**Point defects in crystals that contain silicon: distance to the site's neighbours, gap between filled and empty levels and maximum atomic spin moment**

Below are 8 point defects in crystals that contain silicon. For each, distance to the site's neighbours, gap between filled and empty levels and maximum atomic spin moment were calculated with HSE06, using the unnamed code.

| crystal | crystal structure | defect | mean distance to neighbours (Å) | gap between filled and empty levels (eV) | max. spin moment of an atom (μB) |
|---|---|---|---|---|---|
| Cu2SiS3 | Cc | 12.5% V | 2.2469 | 0.9 | 1.216 |
| Si2N2O | Cmc2_1 | Cu-doped, cell of 40 atoms | 1.8588 | 1.2 | 0.976 |
| In2Si2O7 | C2/m | Ag-doped, cell of 33 atoms | 2.1793 | 1.9 | 0.877 |
| SiO2 | P3_221 | V-doped, cell of 27 atoms | 1.7635 | 3.0 | 0.787 |
| SiN2 | Pa-3 | Nb-doped, cell of 48 atoms | 2.0703 | 1.8 | 0.536 |
| ZnAg2SiO4 | Pc | As-doped, cell of 32 atoms | 2.3515 | 0.9 | 0.253 |
| ScSiSe3 | – | Tl-doped, sheet, cell of 40 atoms | 2.6284 | 1.0 | 0.166 |
| Ca2SiO4 | I4/mmm | H-doped, cell of 35 atoms | 1.8431 | 1.1 | 0.105 |

A larger distance to the site's neighbours mostly goes with a smaller gap between filled and empty levels. Compare Ag-doped In2Si2O7 and H-doped Ca2SiO4. For Ag-doped In2Si2O7, the distance to the site's neighbours is 2.1793 Å, for H-doped Ca2SiO4 it is 1.8431 Å. So the distance to the site's neighbours of Ag-doped In2Si2O7 is larger. But the gap between filled and empty levels of Ag-doped In2Si2O7, 1.9 eV, is larger than that of H-doped Ca2SiO4, 1.1 eV.